The table lists the mean nearest-neighbour distance and surface energy of 11 films that contain rhodium, calculated at the PBE level with VASP.

| crystal | crystal structure | film | mean nearest-neighbour distance (Å) | surface energy (J/m²) |
|---|---|---|---|---|
| Pd2Rh(100) | C2/m | 20.2 Å | 2.709 | 1.70 |
| Cu2Rh(001) | I4/mmm | 16.4 Å | 2.583 | 1.53 |
| AlRh(110) | CsCl type | 6.4 Å | 2.566 | 1.85 |
| Ni2Rh3(100) | C2/m | 11.3 Å | 2.547 | 2.13 |
| CuRh(11-20) | WC type | 4.0 Å | 2.484 | 1.85 |
| Co2Rh(10-10) | CdI2 type | 6.8 Å | 2.430 | 2.23 |
| CoRhAs(010) | Pnma | 3.8 Å | 2.421 | 1.41 |
| RhSi(001) | P2_13 | 4.7 Å | 2.419 | 1.35 |
| RhAgO2(11-20) | R-3m | 9.3 Å | 2.047 | 1.20 |
| RhIrO4(010) | Cmmm | 6.4 Å | 1.969 | 1.06 |
| RhRuO4(001) | P2_1/c | 5.1 Å | 1.891 | 1.21 |

The surface energy generally follows the mean nearest-neighbour distance, being higher in crystals whose mean nearest-neighbour distance is larger. This tendency is not without exceptions. Although Pd2Rh(100) has the larger mean nearest-neighbour distance (2.709 Å against 2.430 Å for Co2Rh(10-10)), its surface energy of 1.70 J/m² is lower than that of Co2Rh(10-10), 2.23 J/m². Of all entries, Co2Rh(10-10) shows the highest surface energy, 2.23 J/m², whereas the surface energy of RhIrO4(010), 1.06 J/m², is the lowest. Co2Rh(10-10) and CoRhAs(010) are almost identical in mean nearest-neighbour distance, with 2.430 Å and 2.421 Å, but differ markedly in surface energy: 2.23 J/m² against 1.41 J/m².